The table collects WC results from SIESTA 5.4.2 for the band gap, effective electron mass and effective hole mass of 10 crystals of four elements. The structures come from a prior relaxation with LDA. Calculations with WC usually give band gaps below the measured values.

| crystal | structure | band gap (eV) | electron mass (mₑ) | hole mass (mₑ) |
|---|---|---|---|---|
| Cs2In2Br3F3 | R3m | 2.4 | 0.59 | 1.259 |
| LaYH6O6 | P-6 | 3.9 | 0.54 | 0.965 |
| Cs2Tl2Br3F3 | R3m | 1.9 | 0.49 | 1.322 |
| ScAlGa2S6 | R3 | 0.9 | 0.37 | 0.957 |
| LuAlGa2S6 | R3 | 1.0 | 0.37 | 1.051 |
| MgZn3CdS5 | R3m | 1.9 | 0.18 | 0.551 |
| Zn3Cd2Se2S3 | R3m | 1.4 | 0.13 | 0.336 |
| AlGa2InS6 | R3 | 1.1 | 0.12 | 0.599 |
| GaIn5As2P4 | Pm | 0.4 | 0.04 | 0.091 |
| GaIn5As3P3 | Pm | 0.3 | 0.03 | 0.070 |

The data show a broad trend in which the effective hole mass is larger where the effective electron mass is larger. Compared with Cs2Tl2Br3F3, Cs2In2Br3F3 has a larger effective electron mass (0.59 mₑ against 0.49 mₑ) but a smaller effective hole mass (1.259 mₑ against 1.322 mₑ), contrary to the trend.